Longitudinal speed of sound, band gap, elastic constant C12 and elastic constant C33 of crystals that contain lithium

This table gives calculated values of longitudinal speed of sound, band gap, elastic constant C12 and elastic constant C33 for 9 crystals that contain lithium. The calculations were done with LDA in the unnamed plane-wave code.

| crystal | longitudinal speed of sound (km/s) | band gap (eV) | C12 (GPa) | C33 (GPa) |
|---|---|---|---|---|
| Li3PSe4 (I-42m) | 3.535 | 1.8 | 27 | 33.5 |
| Li2BrCl (R-3m) | 4.664 | 5.1 | 21 | 69.0 |
| LiNiCu2 (P4/mmm) | 5.293 | 0.0 | 106 | 169.2 |
| Na2Li2Ta3NbO12 (R3) | 5.920 | 3.3 | 56 | 249.2 |
| Na2Li2TaNb3O12 (R3) | 6.322 | 3.2 | 60 | 233.8 |
| Li8SnO6 (P6_3cm) | 6.692 | 2.5 | 64 | 140.1 |
| LiCoO2 (R-3m) | 7.524 | 1.0 | 126 | 239.4 |
| Li8GeO6 (P6_3cm) | 7.644 | 3.9 | 53 | 158.3 |
| Li8TiO6 (P6_3cm) | 7.980 | 4.2 | 58 | 146.1 |

In most cases, a crystal whose band gap is larger has a lower elastic constant C12. Compare Li8TiO6 with Li3PSe4. Although Li8TiO6 has the larger band gap of the two (4.2 eV and 1.8 eV), its elastic constant C12 of 58 GPa is higher than the 27 GPa of Li3PSe4. Of the crystals in the table, Li2BrCl has the largest band gap, at 5.1 eV, and LiNiCu2 has the smallest, at 0.0 eV.